Crystals of three elements: effective electron mass, band gap and effective hole mass

For 9 crystals of three elements we calculated the effective electron mass, band gap and effective hole mass with MS2 in GPAW, and the results are gathered in the table below. Structure relaxation was done separately with r2SCAN before the calculations shown here. The mean atomic mass is included for reference and is fixed by the formula, not by any calculation.

\begin{tabular}{lrrrr}
\hline
crystal & electron mass (mₑ) & mean atomic mass (u) & band gap (eV) & hole mass (mₑ) \\
\hline
CsAu3Te2 (P-3m1) & 0.3 & 163 & 2.11 & 0.88 \\
CdPbTe2 (R3m) & 0.4 & 144 & 1.00 & 0.48 \\
AlAgTe2 (I-42d) & 0.1 & 98 & 1.58 & 0.32 \\
Ag3SBr (R32) & 0.2 & 87 & 0.54 & 1.27 \\
CsClO3 (R3m) & 1.4 & 43 & 5.86 & 3.42 \\
ScInO3 (R32) & 0.3 & 42 & 3.14 & 1.39 \\
ZrGeO4 (I-4m2) & 0.6 & 38 & 3.32 & 4.74 \\
GaBP2 (P3m1) & 0.3 & 36 & 0.77 & 0.33 \\
B2PN (P-4m2) & 0.3 & 17 & 1.68 & 0.36 \\
\hline
\end{tabular}

Sorting the table by band gap shows the effective hole mass mostly rising with it, so crystals with a larger band gap usually have a larger effective hole mass. AlAgTe2 and Ag3SBr break the pattern: AlAgTe2 has the larger band gap of the two (1.58 eV versus 0.54 eV), and still its effective hole mass (0.32 mₑ) is smaller than that of Ag3SBr (1.27 mₑ).

The largest effective hole mass in the table belongs to ZrGeO4 (4.74 mₑ), and the smallest to AlAgTe2 (0.32 mₑ). Splitting the table helps here: the 3 crystals that contain oxygen reach a mean effective hole mass of 3.18 mₑ, and the remaining ones 0.61 mₑ.